# Results for Young's modulus and density of crystals that contain manganese

This table contains 11 crystals that contain manganese. Their Young's modulus and density were computed in SevenNet 0.13.0 with SevenNet-l3i5. It should be kept in mind that the mean atomic mass is given by the formula alone.

```
crystal              mean atomic mass (u)  Young's modulus (GPa)  density (g/cm³)
MnAl4NiIr2 (Cmmm)                    75.7                    129             9.42
MnCoNiPd (Pmmm)                      69.7                    168             9.11
MnFe2Co8Ni (Cmm2)                    58.1                    223             8.51
MnCrB8 (P2/m)                        19.3                    331             4.37
MnWB8 (P2/m)                         32.5                    327             6.62
NbMnInCo (F-43m)                     80.4                     74             9.05
Mn2Cu2AsP (P4mm)                     57.1                    112             7.29
MnFe3Co4P4 (Pm)                      48.5                    156             7.36
MnSnO3 (R3c)                         44.3                    160             5.97
MnAl3Ni4 (Im-3m)                     46.3                     98             6.41
Mn3In4Ni8Re (Pm-3m)                  80.0                     69             9.54
```

Crystals with a higher mean atomic mass tend to have a lower Young's modulus. An exception is found in MnCoNiPd and MnAl3Ni4: the mean atomic mass of MnCoNiPd is higher (69.7 u against 46.3 u), yet its Young's modulus is higher (168 GPa against 98 GPa). The highest Young's modulus in the table is found for MnCrB8 (331 GPa), the lowest for Mn3In4Ni8Re (69 GPa). Although MnFe2Co8Ni and Mn2Cu2AsP have almost equal mean atomic masses (58.1 u and 57.1 u), their Young's moduli are clearly different, at 223 GPa and 112 GPa.